### Crystals that contain germanium: band gaps

With VASP 6.6.1, the band gaps were computed at the HSEsol level for 10 crystals that contain germanium, which are collected in the following table. These calculations were performed on structures that had already been relaxed at the PBEsol level. The mean atomic mass is not a calculated result but follows directly from the chemical formula.

```
crystal    structure  band gap (eV)  mean atomic mass (u)
TiGeSeO2        Pmm2           0.62                  46.3
ZnGeN2           R3m           0.48                  41.5
GeSnO4          Cmmm           2.70                  42.6
GeO2            Pbcn           3.75                  34.9
Ru4Si3Ge          R3           0.72                  70.1
Co3GeSnS2       R-3m           0.00                  61.8
SiGeSn2O8       Immm           3.22                  38.8
ScGeSe2I       I-4m2           1.27                  80.5
TiGeO4        Pmn2_1           3.25                  30.7
Mg2GeSnN4         Pc           2.79                  37.0
```

The largest band gap in the table is found for GeO2 (3.75 eV), the smallest for Co3GeSnS2 (0.00 eV). The mean atomic mass and the band gap largely run in opposite directions: the larger the band gap, the lower the mean atomic mass in most cases. One deviation is found for ScGeSe2I and ZnGeN2. The band gap is 1.27 eV for ScGeSe2I and 0.48 eV for ZnGeN2, while the mean atomic mass is 80.5 u and 41.5 u, so the mean atomic mass of ScGeSe2I is higher despite its larger band gap.

The ability to make all of these crystals is not demonstrated by the calculations. Some exist only on paper.